## Calculated shear modulus, refractive index and elastic constant C12, crystals of space group I-4m2

Calculations with PBEsol in the unnamed code gave the shear modulus, refractive index and elastic constant C12 of 10 crystals of space group I-4m2, which are listed in the table.

\begin{tabular}{lrrr}
\hline
crystal & shear modulus (GPa) & long-wavelength refractive index & C12 (GPa) \\
\hline
Hf2SiSnO8 & 68.3 & 2.1 & 115 \\
AlGa4P5 & 51.4 & 3.2 & 31 \\
ZrHfO4 & 42.3 & 2.1 & 107 \\
SiGeSn2O8 & 80.4 & 2.1 & 74 \\
AlGa2N3 & 109.4 & 2.3 & 54 \\
Hf2SiGeO8 & 97.6 & 2.0 & 78 \\
MgZn4Te5 & 20.2 & 2.9 & 22 \\
Al5As2P3 & 43.1 & 3.0 & 34 \\
AlGa2P3 & 50.3 & 3.1 & 33 \\
Mg2Zn2CdSe5 & 19.1 & 2.5 & 29 \\
\hline
\end{tabular}

- The elastic constant C12 was highest for Hf2SiSnO8 and lowest for MgZn4Te5, with values of 115 GPa and 22 GPa.
- In most pairs of crystals, the one with the higher elastic constant C12 had the lower refractive index.
- An example that did not follow was Hf2SiSnO8 against Hf2SiGeO8. The elastic constant C12 was 115 GPa for Hf2SiSnO8 and 78 GPa for Hf2SiGeO8, yet the refractive index of Hf2SiSnO8 (2.1) was higher than that of Hf2SiGeO8 (2.0).
- Averaged over the 3 crystals that contain hafnium, the elastic constant C12 was 100 GPa. For the remaining crystals the mean was 40 GPa.